All 9 films with (11-20) faces in the table were run with r2SCAN+SOC in the unnamed plane-wave code, and the columns give ionisation energy and band gap. Structures came from an earlier relaxation with r2SCAN.

| crystal | crystal structure | film | ionisation energy (eV) | band gap (eV) |
|---|---|---|---|---|
| BaHfAs2(11-20) | R-3m | 8.0 Å | 3.47 | 0.541 |
| Sr2Au2AsP(11-20) | P-6m2 | 8.8 Å | 3.77 | 0.684 |
| SrCuAs(11-20) | P6_3/mmc | 6.3 Å | 3.81 | 0.455 |
| Ge3Sn(11-20) | P3m1 | 8.3 Å, H-capped | 4.70 | 1.327 |
| InCdSbS(11-20) | R3m | 11.0 Å | 5.08 | 1.118 |
| HgGeS(11-20) | P3m1 | 8.9 Å | 5.25 | 0.812 |
| CuGeAsSe(11-20) | R3m | 3.9 Å | 5.32 | 1.106 |
| CuSiAsS(11-20) | R3m | 3.8 Å | 5.49 | 1.453 |
| InP(11-20) | wurtzite | 10.4 Å | 5.51 | 1.650 |

For BaHfAs2(11-20) the ionisation energy is 3.47 eV, the lowest in the set, whereas InP(11-20) reaches 5.51 eV, the highest. By and large, the band gap is larger for crystals whose ionisation energy is higher. Against the tendency, HgGeS(11-20) and Ge3Sn(11-20) stand the other way round in band gap: HgGeS(11-20) has the higher ionisation energy (5.25 eV vs. 4.70 eV), but a band gap of 0.812 eV, which is smaller than 1.327 eV. If you take the 3 crystals that contain sulfur, their ionisation energy averages 5.27 eV, while the rest come to 4.43 eV.